# On the mean nearest-neighbour distance and surface energy of films that contain titanium

For 11 films that contain titanium, the table gives the mean nearest-neighbour distance and surface energy as calculated with SevenNet-l3i5 in SevenNet.

| crystal | crystal structure | film | mean nearest-neighbour distance (Å) | surface energy (J/m²) |
|---|---|---|---|---|
| TiO2(100) | rutile | 7.0 Å | 1.883 | 0.74 |
| TiS(10-10) | NiAs type | 11.3 Å | 2.418 | 0.75 |
| TiGeO4(010) | Cmmm | 9.8 Å | 1.901 | 0.96 |
| TiZn3(111) | Cu3Au type | 17.8 Å | 2.734 | 1.18 |
| TiAl4Cu(010) | Amm2 | 7.9 Å | 2.641 | 1.23 |
| TiPd3(111) | Cu3Au type | 6.7 Å | 2.712 | 1.24 |
| TiAl(110) | P4/mmm | 8.0 Å | 2.811 | 1.51 |
| TiSi2(001) | Cmcm | 7.2 Å | 2.520 | 1.82 |
| TiAl4W(010) | Amm2 | 5.7 Å | 2.687 | 1.96 |
| Ti2N(110) | I4_1/amd | 4.4 Å | 1.969 | 2.03 |
| Zr2TiN3(10-10) | P-3m1 | 5.5 Å | 2.063 | 2.10 |

No crystal here exceeds TiAl(110) in mean nearest-neighbour distance, and none falls below TiO2(100). The mean nearest-neighbour distance does not follow the surface energy in any recognisable way within this table.